Listed below are 6 crystals of space group P6/mmm. For each, the lattice parameter c and Fermi velocity were calculated with revPBE, using Quantum ESPRESSO 7.5.

\begin{tabular}{lrr}
\hline
crystal & c (Å) & mean Fermi velocity (×10⁵ m/s) \\
\hline
NbGa2 & 2.810 & 4.23 \\
NbAl2 & 2.832 & 4.04 \\
NbC2 & 3.114 & 7.80 \\
NbB2 & 3.340 & 7.93 \\
In2Tl & 3.434 & 9.73 \\
TlBi2 & 3.465 & 9.98 \\
\hline
\end{tabular}

Crystals with a higher Fermi velocity mostly have a larger lattice parameter c as well. This is a tendency, and exceptions occur. NbGa2 and NbAl2 go against this tendency. NbGa2 has the higher Fermi velocity of the two (4.23 ×10⁵ m/s against 4.04 ×10⁵ m/s). Yet its lattice parameter c is smaller (2.810 Å against 2.832 Å). The Fermi velocity ranges from 4.04 ×10⁵ m/s for NbAl2 to 9.98 ×10⁵ m/s for TlBi2.